We calculated the gap between filled and empty levels and maximum atomic spin moment of 10 point defects in crystals that contain fluorine with PBEsol, running CP2K, and the values are set out in the table below.

| crystal | crystal structure | defect | gap between filled and empty levels (eV) | max. spin moment of an atom (μB) |
|---|---|---|---|---|
| SrF2 | I4/mmm | Sr vacancy, −2.25% biaxial strain in the (001) plane, cell of 23 atoms | 0.000 | 0.207 |
| LaOF | P4/nmm | La interstitial, cell of 25 atoms | 0.000 | 0.627 |
| Rb2Zr3OF12 | R-3m | Rb interstitial, cell of 37 atoms | 0.000 | 0.227 |
| BaInBO3F2 | P-62c | B vacancy, cell of 47 atoms | 0.030 | 0.761 |
| BaSrIClF2 | Pm | 25% Te | 0.398 | 0.815 |
| LiNbF6 | R-3 | 16.7% O | 0.494 | 0.920 |
| PbF2 | Immm | Ga-doped, +1.6% biaxial strain in the (110) plane, cell of 24 atoms | 0.629 | 0.786 |
| CaF2 | fluorite | Rh-doped, cell of 24 atoms | 1.442 | 2.608 |
| NaBF4 | Cmcm | F vacancy (site 1 of 2), cell of 35 atoms | 1.760 | 0.827 |
| MgF2 | P4_2/mnm | H interstitial, cell of 25 atoms | 1.994 | 0.946 |

The gap between filled and empty levels and the maximum atomic spin moment went largely together: a larger gap between filled and empty levels usually came with a larger maximum atomic spin moment. This did not hold for Ga-doped PbF2 and BaSrIClF2 with 25% Te. The gap between filled and empty levels of Ga-doped PbF2 was larger (0.629 eV against 0.398 eV), while its maximum atomic spin moment was smaller (0.786 μB against 0.815 μB). The mean gap between filled and empty levels was 0.010 eV for the 3 crystals that contain oxygen and 0.960 eV for the others.